The refractive index, density and static permittivity of 17 crystals that contain chlorine are shown below. They were computed with VASP at the PBEsol level.

<table>
<tr><th>crystal</th><th>long-wavelength refractive index</th><th>density (g/cm³)</th><th>static relative permittivity</th></tr>
<tr><td>RbClO3 (P2_1/m)</td><td>1.511</td><td>2.910</td><td>4.8</td></tr>
<tr><td>KCl (rock salt)</td><td>1.544</td><td>2.031</td><td>5.2</td></tr>
<tr><td>SrCl2 (I4_1/amd)</td><td>1.561</td><td>2.406</td><td>5.4</td></tr>
<tr><td>Ca2Br3Cl (Pm)</td><td>1.793</td><td>3.194</td><td>7.5</td></tr>
<tr><td>CaBrCl (P-42_1m)</td><td>1.748</td><td>2.841</td><td>7.7</td></tr>
<tr><td>Cs2TeBr3Cl3 (Fmm2)</td><td>1.946</td><td>4.038</td><td>8.2</td></tr>
<tr><td>Ba2BrClF2 (P4mm)</td><td>1.794</td><td>5.039</td><td>9.3</td></tr>
<tr><td>BaCl2 (Pnma)</td><td>1.842</td><td>4.085</td><td>10.5</td></tr>
<tr><td>SrICl (half-Heusler)</td><td>1.869</td><td>3.977</td><td>10.8</td></tr>
<tr><td>BaSbClO2 (Cmcm)</td><td>2.049</td><td>5.344</td><td>11.2</td></tr>
<tr><td>Cs2LiInCl6 (Fm-3m)</td><td>1.794</td><td>3.732</td><td>12.0</td></tr>
<tr><td>Rb2LiInCl6 (Fm-3m)</td><td>1.754</td><td>3.270</td><td>13.0</td></tr>
<tr><td>NaLi5Br2Cl4 (C2/m)</td><td>1.766</td><td>2.686</td><td>24.5</td></tr>
<tr><td>AgCl (CsCl type)</td><td>2.503</td><td>6.449</td><td>26.6</td></tr>
<tr><td>NaTlCl2 (P4/mmm)</td><td>2.052</td><td>5.226</td><td>36.2</td></tr>
<tr><td>PbClF (P4/nmm)</td><td>2.193</td><td>7.317</td><td>37.1</td></tr>
<tr><td>TiBN2Cl (I-4m2)</td><td>3.213</td><td>3.433</td><td>38.6</td></tr>
</table>

TiBN2Cl has the highest refractive index in the table (3.213). The lowest belongs to RbClO3 (1.511). Crystals with a higher refractive index mostly have a higher density as well. The tendency does not hold for TiBN2Cl and Ba2BrClF2. The refractive index of TiBN2Cl is higher: 3.213 against 1.794. But its density is lower: 3.433 g/cm³ against 5.039 g/cm³. The refractive index of Ba2BrClF2 and NaLi5Br2Cl4 is nearly the same (1.794 and 1.766). Their density values, 5.039 g/cm³ and 2.686 g/cm³, are clearly apart.